**Crystals that contain tantalum: elastic constant C13 and mean nearest-neighbour distance**

Each row of the table is one of 12 crystals that contain tantalum, and the columns give its elastic constant C13 and mean nearest-neighbour distance. The numbers were calculated in MACE 0.3.16 with MACE-MPA-0.

| crystal | structure | C13 (GPa) | mean nearest-neighbour distance (Å) |
|---|---|---|---|
| NaMg14Ta | P-6m2 | 20.08 | 3.089 |
| TaCrCo | P3m1 | 126.28 | 2.563 |
| TiTaCo6 | P4/mmm | 178.32 | 2.550 |
| TaCo6Ge6 | P6/mmm | 115.93 | 2.431 |
| TiTaVC | R3m | 106.78 | 2.312 |
| TaNb4C2N3 | P-6m2 | 214.14 | 2.240 |
| Ta2NbVC2N2 | P3m1 | 168.86 | 2.195 |
| TaW2MoN4 | P-3m1 | 257.86 | 2.188 |
| K3Ta2NbO9 | P4/mmm | 72.92 | 2.184 |
| TiTa3O8 | P4/mmm | 145.80 | 2.120 |
| YScTa2O8 | I-4 | 69.98 | 1.961 |
| LuTaO4 | I4_1/amd | 88.59 | 1.925 |

- The mean nearest-neighbour distance ranges from 1.925 Å for LuTaO4 to 3.089 Å for NaMg14Ta.
- Sorting by mean nearest-neighbour distance does not put the crystals in any recognisable order of elastic constant C13.
- A nearly equal mean nearest-neighbour distance does not mean a similar elastic constant C13. TaW2MoN4 has 2.188 Å and 257.86 GPa, K3Ta2NbO9 has 2.184 Å and 72.92 GPa.